## Survey of crystals of three elements: density of states near the Fermi level, maximum zone-centre phonon frequency without LO shift and minimum optical phonon frequency

Calculations with revPBE+D3(BJ) in CP2K give the density of states near the Fermi level, maximum zone-centre phonon frequency without LO shift and minimum optical phonon frequency of the 7 crystals of three elements listed below.

| crystal | structure | DOS within 0.2 eV of the Fermi level (states/eV per atom) | max. phonon at Γ, no LO shift (cm⁻¹) | min. optical phonon at Γ (cm⁻¹) |
|---|---|---|---|---|
| SiPbAs2 | R3m | 0.160 | 453.12 | 36 |
| AuSbS2 | P4mm | 0.227 | 329.51 | 62 |
| In2SbP | R3m | 0.049 | 299.35 | 35 |
| GePbAs2 | R3m | 0.163 | 298.64 | 31 |
| CuAuSn2 | P-3m1 | 0.319 | 234.76 | 90 |
| CuAuSb2 | P-3m1 | 0.417 | 229.94 | 85 |
| Ba2SbI | P4/mmm | 0.109 | 118.26 | 34 |

The density of states near the Fermi level and the minimum optical phonon frequency tend to rise together: a higher density of states near the Fermi level usually comes with a higher minimum optical phonon frequency. The tendency does not hold for GePbAs2 and In2SbP. The density of states near the Fermi level of GePbAs2 is higher (0.163 states/eV per atom against 0.049 states/eV per atom), but its minimum optical phonon frequency is lower (31 cm⁻¹ against 35 cm⁻¹). A mean density of states near the Fermi level of 0.321 states/eV per atom holds for the 3 crystals that contain gold, against 0.120 states/eV per atom for the rest.